Computed Poisson's ratio and linear thermal expansion coefficient at 300 K of crystals that contain oxygen

Tabulated are calculated Poisson's ratio and linear thermal expansion coefficient at 300 K (PET-OMAD-S, UPET) for 18 crystals that contain oxygen. Whether every one of these crystals can be made is not shown by these calculations. Some exist only on paper.

| crystal | structure | Poisson's ratio | linear thermal expansion at 300 K (×10⁻⁶/K) |
|---|---|---|---|
| NaNO3 | R-3c | 0.271 | 50.5 |
| KTcO4 | I4_1/a | 0.291 | 43.1 |
| LiNbO3 | R-3 | 0.309 | 21.0 |
| BaO | rock salt | 0.277 | 17.8 |
| Ca2WMoO8 | I-4 | 0.321 | 13.1 |
| Ca3CdO4 | Pm-3m | 0.250 | 12.7 |
| Ba2NbAlO6 | Fm-3m | 0.255 | 9.2 |
| NaLi2Co3O6 | C2/m | 0.244 | 8.0 |
| PbAs2O6 | P-31m | 0.299 | 7.7 |
| In2Cu3RhO6 | C2/m | 0.380 | 7.2 |
| AlBiO3 | R3c | 0.269 | 5.9 |
| SiGeO4 | I4_1md | 0.240 | 5.5 |
| ScGa2Cu3O6 | C2/m | 0.343 | 5.2 |
| Zn4SeO3 | P-43m | 0.388 | 4.5 |
| ScNbO4 | P2/c | 0.337 | 4.2 |
| YAsO4 | I4_1/amd | 0.313 | 4.0 |
| MgZn2O3 | P3m1 | 0.359 | 3.9 |
| BPO4 | I-4 | 0.103 | 3.5 |

Across the table, the Poisson's ratio gives little indication of the linear thermal expansion coefficient at 300 K. The Poisson's ratio is highest for Zn4SeO3, at 0.388, and lowest for BPO4, at 0.103.